Using r2SCAN as implemented in the unnamed code, the maximum atomic spin moment and degree of spin polarisation near the Fermi level were computed for 8 crystals that contain vanadium. The table summarizes these values. All structures had first been relaxed using PBEsol, and these calculations start from the relaxed geometries.

| crystal | max. spin moment of an atom (μB) | degree of spin polarisation (%) |
|---|---|---|
| Ba2VBiO6 (Pm) | 0.4 | 73 |
| Ba2VSbO6 (Pm) | 0.4 | 79 |
| VPb2BiO6 (P4/mmm) | 0.8 | 20 |
| VPb2AsO6 (P4/mmm) | 1.0 | 73 |
| VPb2SbO6 (P4/mmm) | 1.4 | 84 |
| TiV3O6 (R3) | 1.5 | 4 |
| V2Pd3PtGe2 (Pm) | 1.7 | 52 |
| LiVSe2 (R-3m) | 1.8 | 100 |

Knowing the degree of spin polarisation near the Fermi level of a crystal in this table does not allow a reliable guess at its maximum atomic spin moment. The degree of spin polarisation near the Fermi level does not change in one direction along the series VPb2AsO6 73 %, VPb2SbO6 84 %, VPb2BiO6 20 %, even though only one element is replaced by the next one down its group.